Calculated formation energy and minimum direct gap for crystals that contain tantalum

We calculate the formation energy and minimum direct gap of 7 crystals that contain tantalum with PBEsol in CP2K and collect the values in the table below.

```
crystal             formation energy (eV/atom)  minimum direct gap (eV)
Y3TaO7 (C222_1)                          −3.54                      3.8
TaBiO4 (P-4m2)                           −2.08                      1.2
Li2TaSbO6 (R-3)                          −2.21                      3.4
TaNbS5 (P2/m)                            −0.68                      0.5
YTaO4 (C2/c)                             −3.40                      4.2
Ca2ScTaO6 (P4/mmm)                       −3.21                      1.9
K2TaNbO6 (Amm2)                          −2.70                      1.8
```

The formation energy and the minimum direct gap largely move in opposite directions. Compare Li2TaSbO6 with Ca2ScTaO6: Li2TaSbO6 has the higher formation energy (−2.21 eV/atom versus −3.21 eV/atom) but the larger minimum direct gap (3.4 eV versus 1.9 eV). Of all entries, YTaO4 reaches the largest minimum direct gap (4.2 eV), while TaNbS5 stays at the smallest (0.5 eV).